The following 10 crystals of three elements were calculated with PBEsol in the unnamed code, and the table gives their mean nearest-neighbour distance, net spin moment per atom and density.

```
crystal    structure  mean nearest-neighbour distance (Å)  net moment per atom (μB)  density (g/cm³)
NiCu3Pt          R3m                                 2.51                     0.087             12.2
TaVSe5          P2/m                                 2.43                     0.091              6.3
Ni8PC         P4/mmm                                 2.04                     0.181              7.3
Nb3Co4Ag        R-3m                                 2.50                     0.232              9.4
NbV3O8          Cmmm                                 1.93                     0.332              5.1
VInO3           Pnma                                 2.02                     0.391              6.7
Al3Fe2Ni3       Amm2                                 2.43                     0.527              6.7
FeNi6Pt         Cmcm                                 2.47                     0.862             11.2
FeCoPd          P3m1                                 2.48                     1.566              9.9
TbInCu         P-62m                                 2.81                     2.029              9.1
```

Crystals with a larger mean nearest-neighbour distance tend to have a higher density as well, though not in every case. The tendency does not hold for TbInCu compared with FeNi6Pt. With a larger mean nearest-neighbour distance (2.81 Å, against 2.47 Å for FeNi6Pt), TbInCu has a lower density, 9.1 g/cm³ against 11.2 g/cm³. The mean nearest-neighbour distance ranges from 1.93 Å for NbV3O8 to 2.81 Å for TbInCu.